# Calculated band gaps for crystals of space group Fm-3m that contain oxygen

The table below gives the band gaps of 8 crystals of space group Fm-3m that contain oxygen, calculated with PBE in CP2K. The structures used here had already been relaxed with another method, PBEsol. Do not confuse the mean atomic mass with the calculated values. It is taken from the formula.

```
crystal    band gap (eV)  mean atomic mass (u)
ZrHfSn2O6           1.74                  60.3
AgW2O6              0.00                  63.5
Ba2YTaO6            3.51                  64.1
TiSnPb2O6           2.53                  67.7
ZrSnPb2O6           2.45                  72.0
TiRePb2O6           0.00                  74.4
HfRuPb2O6           0.00                  79.0
HfSnPb2O6           2.56                  80.8
```

- Going down a group in TiSnPb2O6 2.53 eV, ZrSnPb2O6 2.45 eV, HfSnPb2O6 2.56 eV does not give a steady trend in the band gap.
- Knowing the band gap of a crystal here tells you little about its mean atomic mass.
- It helps to group the crystals. Those that contain tin, 4 in all, have a mean band gap of 2.32 eV, while the others come to 0.88 eV.